## Densities of states near the Fermi level of crystals that contain silicon: calculated values

Listed below are 19 crystals that contain silicon with their densities of states near the Fermi level. These are calculated values, obtained with PBEsol in FLEUR. All structures had first been relaxed with r2SCAN, and the calculations were made on those. The mean atomic mass is simply derived from the formula and is not a calculated result.

```
crystal,structure,DOS within 0.2 eV of the Fermi level (states/eV per atom),mean atomic mass (u)
TiVSiGe,Cmm2,0.677,49.88
TaNbSiC,R3m,0.669,78.49
ZrTi2VSi4,Pmmm,0.592,43.78
Ti3WSi4,Pmm2,0.514,54.97
YIr2Si2,P4/nmm,0.506,105.90
HfNiIrSi2,Cccm,0.410,97.11
Ta2NbSi6,C222,0.360,69.26
TiSi,Pnma,0.312,37.98
Ni4SiGe3,Pm,0.285,60.09
Ta2Si3Ge,Amm2,0.283,86.46
NiPtSi2,P4mm,0.266,77.49
NbWSi4,Cmmm,0.262,64.85
NbWSi2Ge2,C2/m,0.262,79.70
NbWMoSi6,Imm2,0.253,60.13
BaAuSi2Ge,I4mm,0.242,92.62
NiIrSi2,Pmn2_1,0.175,76.77
YAgSi,P-62m,0.164,74.95
WMoSi2Ge2,Amm2,0.136,80.20
Si5C,I-4m2,0.056,25.41
```

Across these crystals, the density of states near the Fermi level and the mean atomic mass vary without any clear relation to each other. For Ti3WSi4 and YIr2Si2, the density of states near the Fermi level hardly differs (0.514 states/eV per atom against 0.506 states/eV per atom), while the mean atomic mass differs clearly (54.97 u against 105.90 u).